# Crystals of space group F-43m: volume per atom and maximum zone-centre phonon frequency without LO shift

The volume per atom and maximum zone-centre phonon frequency without LO shift given here for 10 crystals of space group F-43m are computed values. They come from PET-OMat-S calculations carried out with UPET 0.3.1.

```
crystal     volume per atom (Å³)  max. phonon at Γ, no LO shift (cm⁻¹)
ZnCd2Ge                   20.585                                 98.94
InAuPdSn                  20.621                                120.53
MnInNiSn                  18.366                                151.84
CoNi2Ru                   11.860                                237.73
CsRbIn2Cl6                34.423                                247.14
LiAgAuSn                  18.488                                270.41
HfTiFe4                   13.453                                368.80
Ti8Ge7C                   22.325                                578.06
MnZnBe4                    9.571                                784.06
ZnSO4                     20.203                               1112.27
```

Maximum zone-centre phonon frequency without LO shift and volume per atom show no clear relation in this table. The maximum zone-centre phonon frequency without LO shift of ZnSO4 is the highest in this set, at 1112.27 cm⁻¹. At the other end, ZnCd2Ge has a maximum zone-centre phonon frequency without LO shift of 98.94 cm⁻¹.